# On the maximum atomic spin moment and Fermi velocity of crystals of two elements

Calculations with r2SCAN in VASP gave the maximum atomic spin moment and Fermi velocity listed here for 6 crystals of two elements. Before these calculations, the crystal structures were relaxed with PBE.

<table>
<tr><th>crystal</th><th>structure</th><th>max. spin moment of an atom (μB)</th><th>mean Fermi velocity (×10⁵ m/s)</th></tr>
<tr><td>Fe3Co</td><td>P4/mmm</td><td>2.804</td><td>5.61</td></tr>
<tr><td>FeO</td><td>NiAs type</td><td>3.517</td><td>2.05</td></tr>
<tr><td>FeNi</td><td>P4/nmm</td><td>2.839</td><td>3.39</td></tr>
<tr><td>Co3Ag</td><td>I4/mmm</td><td>2.003</td><td>3.90</td></tr>
<tr><td>AlCo3</td><td>P-3m1</td><td>1.998</td><td>3.60</td></tr>
<tr><td>EuMg</td><td>CsCl type</td><td>6.561</td><td>2.65</td></tr>
</table>

Where the maximum atomic spin moment was larger, the Fermi velocity was usually lower. This did not hold for Fe3Co and AlCo3. Fe3Co had a larger maximum atomic spin moment (2.804 μB, against 1.998 μB for AlCo3), and yet its Fermi velocity was higher: 5.61 ×10⁵ m/s against 3.60 ×10⁵ m/s. The mean maximum atomic spin moment was 2.268 μB for the 3 crystals that contain cobalt, against 4.306 μB for the rest. At the top of the range in maximum atomic spin moment stood EuMg with 6.561 μB, and at the bottom AlCo3 with 1.998 μB. Although Fe3Co and FeNi were nearly equal in maximum atomic spin moment (2.804 μB, 2.839 μB), the Fermi velocity was 5.61 ×10⁵ m/s for Fe3Co and 3.39 ×10⁵ m/s for FeNi.